## Calculated elastic constant C33, elastic constant C12 and mean nearest-neighbour distance for crystals that contain silver

The elastic constant C33, elastic constant C12 and mean nearest-neighbour distance shown here for 15 crystals that contain silver come from PET-OMat-S calculations run in UPET. Mean atomic masses in the table follow from the formulas and are not results of the calculations.

```
crystal     structure  C33 (GPa)  C12 (GPa)  mean atomic mass (u)  mean nearest-neighbour distance (Å)
Rb3Ag3As2        R-3m       37.1       8.74                  91.2                               2.9723
AgAu4            R-3m      147.3     118.60                 179.2                               2.9233
K5AgS3          P-62m       24.7      25.80                  44.4                               2.9064
Ga2Ag3Au3       P-6m2       98.0      95.56                 131.7                               2.8937
Al7Ag            R-3m      112.8      56.74                  37.1                               2.8248
LiAg2           P-3m1       90.1      49.14                  74.2                               2.7661
ZrAgGe         I4/mmm      174.7     109.45                  90.6                               2.7505
NaAl2AgTe4        I-4       35.1      27.51                  86.9                               2.7237
Co5Ag6Au         P3m1      173.7     109.75                  94.9                               2.6356
Ni2AgIr3         P3m1      339.5     172.54                 133.7                               2.5889
CoCu5Ag2         P3m1      205.2     114.19                  74.1                               2.5662
Co2Ag       CdI2 type      231.6     117.27                  75.2                               2.4868
Co2NiAg          P4mm      177.8      76.71                  71.1                               2.4833
LiAg2PS4        I-42m       62.4      32.36                  47.7                               2.2514
Mn6AlAgC2      P4/mmm      254.2      74.98                  48.9                               2.0893
```

In most cases, the crystals whose elastic constant C12 is higher also have a higher elastic constant C33. One exception is AgAu4: its elastic constant C12 is higher than that of Mn6AlAgC2 (118.60 GPa against 74.98 GPa), yet its elastic constant C33 is lower (147.3 GPa against 254.2 GPa). The highest elastic constant C33 in the table belongs to Ni2AgIr3 (339.5 GPa), the lowest to K5AgS3 (24.7 GPa).